Listed are 7 crystals that contain bismuth together with their density, volume per atom and net spin moment per atom. The values were calculated in the unnamed code with r2SCAN. Unlike the other columns, the mean atomic mass is obtained from the formula alone and not from the calculations.

| crystal | structure | density (g/cm³) | volume per atom (Å³) | net moment per atom (μB) | mean atomic mass (u) |
|---|---|---|---|---|---|
| Ba2FeBiO6 | Fm-3m | 7.420 | 14.2 | 0.3 | 64 |
| LaFe2BiO6 | R3 | 7.429 | 12.4 | 1.0 | 56 |
| Gd4BiSbO4 | Pmmn | 8.275 | 20.5 | 2.8 | 102 |
| MnBiO3 | R3 | 8.420 | 12.3 | 0.2 | 62 |
| Eu2MnCrBi4 | Imm2 | 9.065 | 28.5 | 0.1 | 156 |
| LaGd3Pt4Bi4 | P-43m | 11.785 | 26.1 | 1.8 | 186 |
| GdPtBi | half-Heusler | 12.152 | 25.6 | 2.3 | 187 |

Taken as a whole, the data suggest that a larger volume per atom is usually accompanied by a higher mean atomic mass. Eu2MnCrBi4 and GdPtBi illustrate that the relation is not strict: Eu2MnCrBi4 has the larger volume per atom of the two (28.5 Å³ against 25.6 Å³), yet the lower mean atomic mass (156 u against 187 u).